Table of minimum direct gap, lattice parameter a and formation energy for crystals with the fluorite structure that contain oxygen

Below are minimum direct gap, lattice parameter a and formation energy of 7 crystals with the fluorite structure that contain oxygen. All values were calculated in the unnamed code with r2SCAN.

| crystal | minimum direct gap (eV) | a (Å) | formation energy (eV/atom) |
|---|---|---|---|
| SnO2 | 2.3 | 5.0670 | -1.589 |
| SiO2 | 2.7 | 4.5281 | -1.668 |
| TiO2 | 2.2 | 4.7937 | -3.048 |
| ZrO2 | 4.3 | 5.0893 | -3.691 |
| CeO2 | 2.3 | 5.4369 | -3.717 |
| HfO2 | 4.3 | 5.0585 | -3.721 |
| ThO2 | 5.0 | 5.6018 | -4.200 |

Of all entries, SnO2 has the highest formation energy and ThO2 the lowest formation energy, at -1.589 eV/atom and -4.200 eV/atom. Where the minimum direct gap is larger, the formation energy is mostly lower. The trend does not hold for SnO2 and TiO2. SnO2 has the larger minimum direct gap, 2.3 eV against 2.2 eV, but its formation energy is higher, -1.589 eV/atom against -3.048 eV/atom. In the series TiO2 -3.048 eV/atom, ZrO2 -3.691 eV/atom, HfO2 -3.721 eV/atom, one element moves down its group and the formation energy falls at each step.